Using the unnamed code with PBEsol, we computed band gap and mean nearest-neighbour distance for 11 crystals of space group R3. The values follow. The mean atomic mass is not a calculated result but follows from the formula.

| crystal | band gap (eV) | mean nearest-neighbour distance (Å) | mean atomic mass (u) |
|---|---|---|---|
| TiNiBi2Se6 | 0.0 | 2.56 | 99.8 |
| CrPt3Si4 | 0.0 | 2.46 | 93.7 |
| SrGaSb | 0.0 | 2.82 | 93.0 |
| In7As6P | 0.0 | 2.61 | 91.7 |
| AlGa4InAs6 | 0.3 | 2.46 | 72.5 |
| Mg2CdHg3O6 | 0.0 | 2.06 | 71.6 |
| TiCr3Se6 | 0.0 | 2.47 | 67.8 |
| Co3NiSi4 | 0.0 | 2.30 | 43.5 |
| Mg2HfSiO6 | 4.9 | 1.88 | 35.1 |
| TiZn2GeO6 | 2.6 | 1.90 | 34.7 |
| Y2Ti4O9 | 0.0 | 2.01 | 34.2 |

- SrGaSb shows the largest mean nearest-neighbour distance here (2.82 Å), while Mg2HfSiO6 shows the smallest (1.88 Å).
- Broadly, a crystal with a higher mean atomic mass also has a larger mean nearest-neighbour distance.
- This does not hold for TiNiBi2Se6 and SrGaSb. Although TiNiBi2Se6 has the higher mean atomic mass (99.8 u against 93.0 u), its mean nearest-neighbour distance of 2.56 Å is smaller than the 2.82 Å of SrGaSb.

Measured band gaps are usually larger than those from PBEsol.